### Point defects in crystals that contain gallium: maximum atomic spin moment and defect formation energy

In this section we look at 14 point defects in crystals that contain gallium, whose maximum atomic spin moment and defect formation energy were calculated with r2SCAN+rVV10 in the unnamed plane-wave code and are given in the table below.

```json
[
  {"crystal": "Mn2Ga2S5", "crystal structure": "P-3m1", "defect": "Ga vacancy, cell of 35 atoms", "max. spin moment of an atom (μB)": 4.4, "defect formation energy (eV)": 2.536},
  {"crystal": "GaFe3Co4", "crystal structure": "P4/mmm", "defect": "Ga-on-Fe antisite (site 3 of 3), cell of 32 atoms", "max. spin moment of an atom (μB)": 3.0, "defect formation energy (eV)": 0.251},
  {"crystal": "Sr2GaSbO6", "crystal structure": "I4/m", "defect": "Sb vacancy, cell of 39 atoms", "max. spin moment of an atom (μB)": 0.7, "defect formation energy (eV)": 13.260},
  {"crystal": "Sc3Al3GaIn4BN12", "crystal structure": "P3", "defect": "In vacancy (site 3 of 4), cell of 23 atoms", "max. spin moment of an atom (μB)": 0.7, "defect formation energy (eV)": 6.201},
  {"crystal": "Al3Ga5N8", "crystal structure": "P3m1", "defect": "Ga vacancy (site 5 of 5), cell of 47 atoms", "max. spin moment of an atom (μB)": 0.6, "defect formation energy (eV)": 7.580},
  {"crystal": "Sc3Ga2InN6", "crystal structure": "Cm", "defect": "Sc vacancy (site 2 of 3), cell of 23 atoms", "max. spin moment of an atom (μB)": 0.5, "defect formation energy (eV)": 9.311},
  {"crystal": "Sc2AlGaO6", "crystal structure": "R3", "defect": "Al vacancy, cell of 39 atoms", "max. spin moment of an atom (μB)": 0.5, "defect formation energy (eV)": 12.927},
  {"crystal": "Ga2Se3", "crystal structure": "I4_1md", "defect": "Se-on-Ga antisite, cell of 40 atoms", "max. spin moment of an atom (μB)": 0.3, "defect formation energy (eV)": 4.452},
  {"crystal": "Lu3GaO6", "crystal structure": "R-3", "defect": "Ga vacancy (site 2 of 2), cell of 39 atoms", "max. spin moment of an atom (μB)": 0.3, "defect formation energy (eV)": 10.031},
  {"crystal": "GaInCu2O4", "crystal structure": "Pmma", "defect": "In vacancy, cell of 31 atoms", "max. spin moment of an atom (μB)": 0.3, "defect formation energy (eV)": 6.262},
  {"crystal": "GaInS3", "crystal structure": "R3c", "defect": "Ga vacancy, cell of 39 atoms", "max. spin moment of an atom (μB)": 0.2, "defect formation energy (eV)": 5.002},
  {"crystal": "GaAlP2", "crystal structure": "R3m", "defect": "Al-on-P antisite (next to 3 Ga and 1 P), cell of 28 atoms", "max. spin moment of an atom (μB)": 0.1, "defect formation energy (eV)": 2.203},
  {"crystal": "ScAl3Ga2N6", "crystal structure": "Cm", "defect": "N vacancy (site 3 of 6), cell of 35 atoms", "max. spin moment of an atom (μB)": 0.1, "defect formation energy (eV)": 5.531},
  {"crystal": "GaIn3Se4", "crystal structure": "P3m1", "defect": "Ga vacancy, cell of 31 atoms", "max. spin moment of an atom (μB)": 0.1, "defect formation energy (eV)": 2.386}
]
```

Comparing the maximum atomic spin moment with the defect formation energy, we find no clear pattern connecting the two for these crystals. The defect formation energy ranges from 0.251 eV for the Ga-on-Fe antisite in GaFe3Co4 up to 13.260 eV for the Sb vacancy in Sr2GaSbO6. Averaging over the 4 crystals that contain oxygen, we obtain a defect formation energy of 10.620 eV, whereas the rest of the table gives 4.545 eV.

The energies listed are those of neutral defects, where atoms are exchanged with the pure elements.